For each of 8 crystals of space group P6_3/mmc that contain oxygen, the volume per atom, formation energy and minimum direct gap were calculated with r2SCAN using GPAW and are given in the table below.

<table>
<tr><th>crystal</th><th>volume per atom (Å³)</th><th>formation energy (eV/atom)</th><th>minimum direct gap (eV)</th></tr>
<tr><td>YAlO3</td><td>11.756</td><td>-3.53</td><td>4.74</td></tr>
<tr><td>LuAlO3</td><td>11.355</td><td>-3.52</td><td>4.56</td></tr>
<tr><td>BaTiO3</td><td>14.787</td><td>-3.21</td><td>2.09</td></tr>
<tr><td>LiAlO2</td><td>9.844</td><td>-2.68</td><td>4.45</td></tr>
<tr><td>ScZn4AlO7</td><td>11.261</td><td>-2.36</td><td>2.41</td></tr>
<tr><td>AlBiO3</td><td>12.851</td><td>-2.04</td><td>1.99</td></tr>
<tr><td>Zn4AlInO7</td><td>11.485</td><td>-1.98</td><td>1.78</td></tr>
<tr><td>RbO</td><td>20.676</td><td>-1.06</td><td>2.85</td></tr>
</table>

Of all entries, YAlO3 has the largest minimum direct gap (4.74 eV). The smallest belongs to Zn4AlInO7 (1.78 eV). Crystals with a higher formation energy mostly have a smaller minimum direct gap. One exception is RbO against BaTiO3: RbO has the higher formation energy (-1.06 eV/atom against -3.21 eV/atom), yet its minimum direct gap is larger (2.85 eV against 2.09 eV).